Effective electron mass, volume per atom and minimum direct gap of crystals of three elements

In the table below, 12 crystals of three elements are listed together with their effective electron mass, volume per atom and minimum direct gap, which were calculated with r2SCAN+rVV10 using VASP 6.6.1.

| crystal | electron mass (mₑ) | volume per atom (Å³) | minimum direct gap (eV) |
|---|---|---|---|
| Hf3SnO8 (Pm-3m) | 0.322 | 10.66 | 1.1 |
| Lu2MgO4 (I4/mmm) | 0.500 | 11.37 | 4.0 |
| B3AsN2 (R32) | 0.865 | 13.22 | 1.9 |
| CrWO6 (Amm2) | 0.600 | 13.42 | 1.9 |
| NbGaC2 (P6_3mc) | 0.320 | 13.43 | 0.8 |
| NaCdF3 (cubic perovskite) | 0.489 | 16.52 | 5.2 |
| CdPbO2 (P4/nmm) | 0.467 | 16.73 | 1.9 |
| ZrNCl (R-3m) | 0.807 | 17.26 | 2.4 |
| WSeS (P6_3mc) | 0.515 | 19.37 | 1.8 |
| GeSn3Se4 (Pm) | 0.275 | 26.33 | 1.2 |
| Cd3Te2Se (Imm2) | 0.087 | 32.53 | 1.0 |
| Cs2PtI6 (Fm-3m) | 0.345 | 40.67 | 0.6 |

A larger minimum direct gap tends to go with a larger effective electron mass in this table. An exception is found in NaCdF3 and B3AsN2: NaCdF3 has the larger minimum direct gap of the two (5.2 eV against 1.9 eV), yet its effective electron mass is smaller than that of B3AsN2 (0.489 mₑ against 0.865 mₑ). The largest minimum direct gap in the table is found for NaCdF3 (5.2 eV), the smallest for Cs2PtI6 (0.6 eV).